## Crystals of four elements, calculated minimum direct gaps

This table gives 8 crystals of four elements with their minimum direct gaps, calculated in VASP with G0W0@HSE06. Structures were relaxed beforehand with r2SCAN. Mean atomic mass is not a calculated result. It follows from the formula.

```
crystal,structure,minimum direct gap (eV),mean atomic mass (u)
Cs2BiSbO4,C2,4.1,82.6
LaYIn2O6,P4/mmm,4.5,55.3
Ag2BiSbO4,C2,2.3,76.3
BiSbSeO2,Cmmm,1.7,88.3
LaYSc2O6,P4/mmm,4.2,41.4
MgZn3Te2Se2,P3m1,1.9,79.2
ZnAlAsSe,R3m,2.9,61.6
ZrHf2GeO8,C2/m,4.7,54.1
```

A larger minimum direct gap generally goes with a lower mean atomic mass here, though not in every case. One exception: the minimum direct gap of Cs2BiSbO4 is larger than that of Ag2BiSbO4, 4.1 eV against 2.3 eV, yet its mean atomic mass, 82.6 u, is higher than 76.3 u. Minimum direct gap is largest for ZrHf2GeO8 (4.7 eV) and smallest for BiSbSeO2 (1.7 eV).